Calculations with r2SCAN in the unnamed code were carried out for 13 crystals that contain bromine. The table gives the resulting formation energy and band gap. Unlike the other columns, the mean atomic mass is not obtained from the calculations but from the composition.

```
crystal      structure  formation energy (eV/atom)  mean atomic mass (u)  band gap (eV)
Hg2AsBr           R-3m                     −0.1160                   139          0.000
Cs2PbI5Br         I4mm                     −1.1988                   132          0.000
CsPbBr3           Pnma                     −1.6154                   116          3.282
Cs3SnPb2Br9      P-3m1                     −1.5520                   110          1.515
Ag3IBr2          P-3m1                     −0.4894                   102          1.222
PbSbS2Br          C2/m                     −0.6335                    95          1.422
Cs6BrCl3O         R-3c                     −1.9372                    91          2.518
Cs2LiLaBr6       Fm-3m                     −2.2256                    89          4.382
Ag4Br3Cl         Pm-3m                     −0.5668                    88          1.213
Ba4I2BrClF4       I4mm                     −3.4111                    83          4.969
K3MoBr6          Fm-3m                     −1.5616                    69          2.394
LiNbBr3       P6_3/mmc                     −1.0486                    68          0.000
Cu4BrCl3         P-43m                     −0.5192                    55          0.961
```

The band gap and the formation energy tend to move in opposite directions: where the band gap is larger, the formation energy is mostly lower. The tendency does not hold for Ag3IBr2 and Cs2PbI5Br. Although the band gap of Ag3IBr2 is larger (1.222 eV, compared with 0.000 eV), its formation energy of −0.4894 eV/atom is higher than the −1.1988 eV/atom of Cs2PbI5Br.